## Computed values of mean nearest-neighbour distance, bulk modulus, elastic constant C13 and shear modulus: crystals of two elements

Values of mean nearest-neighbour distance, bulk modulus, elastic constant C13 and shear modulus are given for 8 crystals of two elements. All were calculated with PBE+rVV10L in VASP 6.6.1.

```
crystal	mean nearest-neighbour distance (Å)	bulk modulus (GPa)	C13 (GPa)	shear modulus (GPa)
MgI2 (CdI2 type)	2.93	14.41	4.6	8.30
MgBr2 (CdI2 type)	2.69	16.73	5.0	9.28
MgCl2 (CdI2 type)	2.51	17.08	4.2	10.43
CdTe (wurtzite)	2.84	37.88	25.6	12.09
CdSe (wurtzite)	2.67	47.99	34.8	13.57
CdS (wurtzite)	2.55	57.15	41.8	16.04
MoSe2 (R3m)	2.54	42.04	11.2	29.37
TaCu (P4/mmm)	2.76	182.08	145.2	55.86
```

MgCl2 has the lowest elastic constant C13 in the table, at 4.2 GPa. The highest elastic constant C13, 145.2 GPa, is found for TaCu. The table shows a tendency for the elastic constant C13 to be higher in crystals whose bulk modulus is higher. An exception is MgCl2: its bulk modulus is higher than that of MgI2 (17.08 GPa against 14.41 GPa), but its elastic constant C13 is lower (4.2 GPa against 4.6 GPa).